This table lists mean nearest-neighbour distance and surface energy for 10 films that contain niobium, all calculated with PET-OMAD-S in UPET 0.3.1.

| crystal | crystal structure | film | mean nearest-neighbour distance (Å) | surface energy (J/m²) |
|---|---|---|---|---|
| Ta4NbC5(100) | C2/m | 4.6 Å | 2.0606 | 3.9 |
| TaNbC2(11-20) | R-3m | 6.3 Å | 2.1071 | 3.4 |
| Nb2C(10-10) | CdI2 type | 5.4 Å | 2.1168 | 2.9 |
| NbMo(110) | CsCl type | 9.0 Å | 2.6949 | 2.7 |
| NbV2Si6(001) | C222 | 19.2 Å | 2.4793 | 2.2 |
| NbN(10-10) | NiAs type | 10.2 Å | 2.1561 | 1.9 |
| TaNbGa6(010) | C2/m | 3.8 Å | 2.5762 | 1.6 |
| NbSb2(010) | C2/m | 7.2 Å | 2.8010 | 1.3 |
| Nb2Se3(010) | P2_1/m | 6.9 Å | 2.4841 | 0.9 |
| TaNbSe8(100) | P422 | 18.0 Å | 2.5705 | 0.1 |

Crystals with a higher surface energy mostly have a smaller mean nearest-neighbour distance. One exception is NbMo(110) against Nb2Se3(010): NbMo(110) has the higher surface energy (2.7 J/m² versus 0.9 J/m²), but its mean nearest-neighbour distance is larger, 2.6949 Å versus 2.4841 Å. If you split off the 3 crystals that contain carbon, their average surface energy is 3.4 J/m², compared with 1.5 J/m² for the others. The highest surface energy in the table belongs to Ta4NbC5(100), at 3.9 J/m², and the lowest to TaNbSe8(100), at 0.1 J/m².